## Computed band gaps for a set of crystals of space group R3

This table gives calculated band gaps for 17 crystals of space group R3. The method is revTPSS, and the program is VASP 6.6.1. All calculations start from structures that had been relaxed with PBEsol. No calculation enters the mean atomic mass, which is fixed by the formula of each crystal.

```
crystal     mean atomic mass (u)  band gap (eV)
ScAlO3                      24.0          4.703
Si3Ge3N8                    29.6          3.131
AlGa3O6                     33.2          3.393
Li2TaAsO6                   36.6          3.034
Li2TaNbO6                   38.4          3.562
Li2BiAsO6                   39.4          1.846
Li2NbBiO6                   41.2          1.646
Li2TaSbO6                   41.3          3.332
Zr3Ge3N8                    43.1          2.288
Co4Si3Ge                    49.1          0.000
V2RuBiO6                    50.8          0.000
Fe2RuBiO6                   51.8          0.000
Ga2InP3                     57.9          1.094
FeRuBi2O6                   67.1          0.000
GaInBi2O6                   69.8          1.690
AlGaIn2Se6                  80.0          0.000
Pt4Bi7Sb                   197.1          0.000
```

Among the 3 crystals that contain ruthenium, the mean band gap is 0.000 eV. The other crystals give a mean of 2.123 eV. The band gap and the mean atomic mass tend to move in opposite directions: a larger band gap usually comes with a lower mean atomic mass. Compare GaInBi2O6 with Co4Si3Ge: a larger band gap for GaInBi2O6 (1.690 eV against 0.000 eV) comes with a higher mean atomic mass (69.8 u against 49.1 u).